**Calculated mean nearest-neighbour distance and surface energy for films with (11-20) faces that contain arsenic**

Each row is one of 9 films with (11-20) faces that contain arsenic, and the columns give the mean nearest-neighbour distance and surface energy. The numbers are calculated, using PET-OMAD-S as implemented in UPET 0.3.1.

```
crystal	crystal structure	film	mean nearest-neighbour distance (Å)	surface energy (J/m²)
CaCdAsBr(11-20)	P-6m2	4.8 Å	2.6769	0.135
AlBAsN(11-20)	R3m	4.9 Å	1.7100	1.282
AlGa4As5(11-20)	R3m	6.0 Å	2.4448	0.694
GaInAs2(11-20)	R3m	12.5 Å	2.4924	0.522
GaAs(11-20)	wurtzite	8.0 Å	2.4275	0.585
ZnGeAsP(11-20)	R3m	3.9 Å	2.2872	0.610
Ga2In3As3P2(11-20)	R3m	8.3 Å	2.4745	0.605
Ga3In2As5(11-20)	R3m	8.2 Å	2.4802	0.541
Ga2SbAs(11-20)	R3m	8.5 Å	2.4948	0.519
```

As a rough pattern, crystals with a higher surface energy tend to have a smaller mean nearest-neighbour distance, though not every pair follows it. Not every pair fits. For AlGa4As5(11-20) the surface energy is 0.694 J/m² and for GaAs(11-20) it is 0.585 J/m², so AlGa4As5(11-20) is ahead there. Its mean nearest-neighbour distance, however, is larger: 2.4448 Å for AlGa4As5(11-20), 2.4275 Å for GaAs(11-20). Of all the crystals here, AlBAsN(11-20) has the highest surface energy, at 1.282 J/m², and CaCdAsBr(11-20) has the lowest, at 0.135 J/m².